**Crystals of space group Immm that contain germanium: mean nearest-neighbour distance and formation energy**

I ran 16 crystals of space group Immm that contain germanium through VASP at the PBEsol level. The table gives their mean nearest-neighbour distance and formation energy.

```
crystal,mean nearest-neighbour distance (Å),formation energy (eV/atom)
Ge2PbTe3,2.97,-0.15
GePb2Se2S,2.85,-0.40
Ge2PbSe3,2.79,-0.30
Ge3Se2S,2.72,-0.24
Ge2PbS3,2.68,-0.32
Ge3SeS2,2.68,-0.25
Zr2ZnNiGe2,2.60,-0.73
TiTaGe2,2.60,-0.36
Pd2Pt4Si2Ge,2.46,-0.64
Co2PtGe6,2.44,-0.26
CoNi2Ge6,2.43,-0.23
V3GeS8,2.28,-0.62
HfGeSn2O8,1.97,-2.19
HfTiGe2O8,1.93,-2.55
W3GeO8,1.93,-1.84
Si6GeSnO16,1.79,-2.50
```

Crystals with a larger mean nearest-neighbour distance mostly have a higher formation energy as well. It's a tendency, not a rule. CoNi2Ge6 and GePb2Se2S are a counterexample. With 2.85 Å against 2.43 Å, GePb2Se2S has the larger mean nearest-neighbour distance. But its formation energy is lower: -0.40 eV/atom, against -0.23 eV/atom for CoNi2Ge6. The series Ge2PbS3 2.68 Å, Ge2PbSe3 2.79 Å, Ge2PbTe3 2.97 Å changes just one element, down a group. The mean nearest-neighbour distance goes up each time. The mean nearest-neighbour distance ranges from 1.79 Å for Si6GeSnO16 to 2.97 Å for Ge2PbTe3.